# Table of densities of states near the Fermi level for crystals that contain tantalum

Below are densities of states near the Fermi level for 13 crystals that contain tantalum. They come from calculations with PBEsol, carried out in FLEUR MaX-R8.1. The crystal structures had been relaxed with r2SCAN before these calculations. The mean atomic mass column comes from the formulas, not from the calculations.

```
crystal    structure  mean atomic mass (u)  DOS within 0.2 eV of the Fermi level (states/eV per atom)
ZrTiTaSi6         P2                    54                                                      0.303
TaAl5CuMo     P4/mmm                    59                                                      0.431
TiTaMoC3        P3m1                    60                                                      0.403
TaNb3CN3        Pmm2                    64                                                      0.472
TaNb2CN2        Amm2                    68                                                      0.453
TiTaAl5W      P4/mmm                    68                                                      0.586
HfTaNbC3        Imm2                    81                                                      0.299
Ta3Cr5        P4/mmm                   100                                                      0.612
Ta2NbGe3       P-3m1                   112                                                      0.668
Ta2B          I4/mcm                   124                                                      0.469
Ta2Mo3        I4/mmm                   130                                                      0.545
TaSn        P6_3/mmc                   150                                                      1.140
Ta5Mo           Cmmm                   167                                                      1.132
```

Crystals with a higher density of states near the Fermi level tend to have a higher mean atomic mass as well, though not in every case. TaAl5CuMo and HfTaNbC3 go against this tendency. TaAl5CuMo has the higher density of states near the Fermi level (0.431 states/eV per atom against 0.299 states/eV per atom), yet its mean atomic mass is lower (59 u against 81 u).

The same kind of departure appears for TiTaAl5W and Ta2B. Here TiTaAl5W reaches a higher density of states near the Fermi level, 0.586 states/eV per atom as opposed to 0.469 states/eV per atom, and still its mean atomic mass is lower, at 68 u compared with 124 u for Ta2B. With densities of states near the Fermi level of 0.472 states/eV per atom and 0.469 states/eV per atom, TaNb3CN3 and Ta2B are close in density of states near the Fermi level, yet the mean atomic mass is 64 u for TaNb3CN3 and 124 u for Ta2B.